Let's start with the table. It holds the outward shift of the neighbours and maximum shift of a host atom of 10 point defects in crystals that contain fluorine, all computed with PET-OMat-S+D3(BJ) in UPET.

```
crystal   crystal structure                                                                 defect  mean outward shift of neighbours (Å)  max. shift of a host atom (Å)
Cs2NaYF6              Fm-3m                                           Cs vacancy, cell of 29 atoms                                   0.1                          0.076
KNiF3      cubic perovskite                                            K vacancy, cell of 39 atoms                                   0.1                          0.077
MgF2               P4_2/mnm  Mg vacancy, +1.5% biaxial strain in the (001) plane, cell of 23 atoms                                   0.2                          0.161
CaZnF4               I4_1/a                                           Zn vacancy, cell of 23 atoms                                   0.5                          0.852
KLuF4                  R-3m                                     K-on-Lu antisite, cell of 24 atoms                                   0.3                          0.365
CsF               rock salt                                            F vacancy, cell of 31 atoms                                   0.2                          0.158
CaF2               fluorite                                           Ca vacancy, cell of 23 atoms                                   0.1                          0.137
RbSbF6                  R-3                                            F vacancy, cell of 23 atoms                                  −0.1                          0.233
CsCdF3     cubic perovskite                                           Cd vacancy, cell of 39 atoms                                   0.2                          0.176
PbF4                 I4/mmm                              F vacancy (1-fold site), cell of 24 atoms                                   0.5                          0.518
```

Roughly speaking, the crystals that have the larger outward shift of the neighbours are also the ones with the larger maximum shift of a host atom, though there are exceptions. Not every pair fits. For the F vacancy in CsF the outward shift of the neighbours is 0.2 Å and for the F vacancy in RbSbF6 it is −0.1 Å, so the F vacancy in CsF is ahead there. Its maximum shift of a host atom, however, is smaller: 0.158 Å for the F vacancy in CsF, 0.233 Å for the F vacancy in RbSbF6. The maximum shift of a host atom spans from 0.076 Å for the Cs vacancy in Cs2NaYF6 up to 0.852 Å for the Zn vacancy in CaZnF4.